**Calculated ionisation energy, band gap and electron affinity for films that contain indium**

This table gives calculated values of the ionisation energy, band gap and electron affinity for 15 films that contain indium. All calculations were carried out with PBEsol in VASP. Structural relaxation was done beforehand, with PBE.

\begin{tabular}{lrrrrr}
\hline
crystal & crystal structure & film & ionisation energy (eV) & band gap (eV) & electron affinity (eV) \\
\hline
AlInSbAs(11-20) & P3m1 & 19.7 Å & 4.8 & 0.356 & 4.5 \\
GaIn2SbAs2(100) & Imm2 & 8.8 Å & 4.9 & 0.828 & 4.0 \\
InAs(110) & zinc blende & 8.8 Å & 4.9 & 0.758 & 4.2 \\
InSb(11-20) & wurtzite & 7.0 Å & 5.0 & 0.723 & 4.2 \\
GaInAs2(11-20) & R3m & 8.4 Å & 5.0 & 0.899 & 4.1 \\
AlGaInAs3(010) & Imm2 & 10.4 Å & 5.0 & 0.741 & 4.3 \\
GaIn2As2P(11-20) & P3m1 & 6.3 Å & 5.1 & 0.535 & 4.6 \\
Al2GaIn2As5(010) & Cm & 8.4 Å & 5.1 & 1.159 & 4.0 \\
InP(10-10) & wurtzite & 14.5 Å & 5.2 & 0.806 & 4.3 \\
InAlSb2(11-20) & P3m1 & 4.5 Å & 5.2 & 1.463 & 3.8 \\
Al2InN3(11-20) & – & 10 Å, In at the surface & 5.3 & 1.101 & 4.2 \\
AlInP2(11-20) & R3m & 10.1 Å & 5.5 & 1.076 & 4.4 \\
InN(11-20) & wurtzite & 3.6 Å & 5.5 & 1.075 & 4.5 \\
ScInO3(100) & C2/m & 5.8 Å & 6.6 & 2.567 & 4.0 \\
AlInO3(11-20) & R3c & 10.4 Å & 6.7 & 1.702 & 5.0 \\
\hline
\end{tabular}

If the crystals are compared in pairs, the one with the higher ionisation energy usually also has the larger band gap. Compare GaIn2As2P(11-20) with GaIn2SbAs2(100): GaIn2As2P(11-20) has the higher ionisation energy (5.1 eV against 4.9 eV) but the smaller band gap (0.535 eV against 0.828 eV). A further exception is AlInP2(11-20) compared with InAlSb2(11-20): AlInP2(11-20) has the higher ionisation energy (5.5 eV against 5.2 eV), yet its band gap is smaller (1.076 eV against 1.463 eV). ScInO3(100) has the largest band gap in the table, at 2.567 eV, whereas the smallest band gap belongs to AlInSbAs(11-20), at 0.356 eV.